For 12 germanium-doped crystals, the maximum gap near the Fermi level, substitution energy and distance to the site's neighbours were calculated with r2SCAN using VASP 6.6.1, and the results are collected in the table below.

```
crystal    crystal structure                      defect  max. gap near the Fermi level (eV)  substitution energy (eV)  mean distance to neighbours (Å)
La2O3                  P-3m1  Ge-doped, cell of 30 atoms                                 1.0                     8.324                            2.976
B2PN                     R3m  Ge-doped, cell of 52 atoms                                 0.4                     5.988                            1.846
AlN              zinc blende  Ge-doped, cell of 54 atoms                                 3.9                     4.672                            1.884
Li2SiO3               Cmc2_1  Ge-doped, cell of 36 atoms                                 5.5                     3.729                            1.760
CaZn2P2                P-3m1  Ge-doped, cell of 30 atoms                                 0.8                     1.854                            2.477
MgSiAs2                I-42d  Ge-doped, cell of 32 atoms                                 0.7                     1.669                            2.531
In2O3                   R-3c  Ge-doped, cell of 30 atoms                                 1.4                     1.446                            1.974
SiC                   P6_3mc  Ge-doped, cell of 32 atoms                                 2.6                     1.415                            1.953
AgSbO3                 Fd-3m  Ge-doped, cell of 40 atoms                                 0.9                     1.096                            1.896
BeAg2SnS4                I-4  Ge-doped, cell of 32 atoms                                 1.5                     0.140                            2.245
Ag2CO3                P2_1/m  Ge-doped, cell of 36 atoms                                 0.6                     0.127                            1.727
TlS                   I4/mcm  Ge-doped, cell of 32 atoms                                 0.5                    −0.233                            2.244
```

In this table there is no clear relation between the substitution energy and the maximum gap near the Fermi level. The 3 crystals that contain silver have a mean substitution energy of 0.454 eV, compared with 3.207 eV for the others. Of the crystals in the table, Ge-doped La2O3 has the highest substitution energy (8.324 eV) and Ge-doped TlS the lowest substitution energy (−0.233 eV). The defects considered here carry no charge. Their energies are given for atoms exchanged with the pure elements.